## Table of density, mean nearest-neighbour distance and formation energy for crystals of space group P-62m

The table lists the density, mean nearest-neighbour distance and formation energy of 8 crystals of space group P-62m, calculated with PBEsol in VASP 6.6.1.

```
crystal      density (g/cm³)  mean nearest-neighbour distance (Å)  formation energy (eV/atom)
Ti3Ni3Si2Ge              6.3                                 2.41                       -0.81
CaCuAs                   5.4                                 2.70                       -0.75
Ca3Ag3Sb2As              6.1                                 2.87                       -0.73
Ni2Si                    7.6                                 2.32                       -0.63
YAlNi                    5.5                                 2.66                       -0.61
YRuB                     7.7                                 2.50                       -0.26
InCu5                    9.3                                 2.57                        0.01
SnBi5                   10.9                                 3.41                        0.08
```

At 0.08 eV/atom, the formation energy of SnBi5 is the highest in the set. Ti3Ni3Si2Ge has the lowest, -0.81 eV/atom. In general, where the formation energy is higher, the density is higher too. YAlNi and Ti3Ni3Si2Ge go the other way. YAlNi has the higher formation energy, -0.61 eV/atom against -0.81 eV/atom, and still its density is lower, 5.5 g/cm³ against 6.3 g/cm³. For the 3 crystals that contain nickel, the formation energy averages -0.68 eV/atom. The rest average -0.33 eV/atom.